In this table you will find 15 gallium-doped crystals that contain arsenic. I computed their distance to the site's neighbours and gap between filled and empty levels with PBEsol, running VASP.

```
crystal     crystal structure                                                              defect  mean distance to neighbours (Å)  gap between filled and empty levels (eV)
MgSnAs2                 I-42d                                          Ga-doped, cell of 32 atoms                            2.494                                       0.0
SnAsSe3                     –                                   Ga-doped, sheet, cell of 30 atoms                            2.736                                       0.0
GeAsSe                      –                                   Ga-doped, sheet, cell of 24 atoms                            2.452                                       0.0
In4As3P                 P-4m2                                          Ga-doped, cell of 32 atoms                            2.450                                       0.0
KMgAs                  P6_3mc                                          Ga-doped, cell of 24 atoms                            2.532                                       0.0
ZnSiAs2                 I-42d                                          Ga-doped, cell of 32 atoms                            2.433                                       0.0
Al3BiSbAs                P3m1                                          Ga-doped, cell of 24 atoms                            2.592                                       0.0
In2CdSnAs4              I-42m                                          Ga-doped, cell of 32 atoms                            2.471                                       0.0
ZnSiAsP                    Cc                                          Ga-doped, cell of 32 atoms                            2.380                                       0.0
InAs              zinc blende                                          Ga-doped, cell of 32 atoms                            2.486                                       0.0
Al6Sb3As2P               P31m                                          Ga-doped, cell of 36 atoms                            2.558                                       0.3
AlInAs2                   R3m                                          Ga-doped, cell of 32 atoms                            2.504                                       0.3
Al2In3As4P                R3m                                          Ga-doped, cell of 30 atoms                            2.498                                       0.3
Al7Sb3As4                 R3m                                          Ga-doped, cell of 42 atoms                            2.506                                       0.4
Al4As3P                   R3m  Ga-doped, +3% biaxial strain in the (0001) plane, cell of 32 atoms                            2.464                                       1.0
```

I can make out no clear relation between distance to the site's neighbours and gap between filled and empty levels in this table. If we sort the table by distance to the site's neighbours, Ga-doped ZnSiAsP comes at one end with 2.380 Å and Ga-doped SnAsSe3 at the other with 2.736 Å. For Ga-doped GeAsSe and Ga-doped Al4As3P the distance to the site's neighbours is nearly the same, 2.452 Å and 2.464 Å, whereas the gap between filled and empty levels is clearly different, 0.0 eV and 1.0 eV.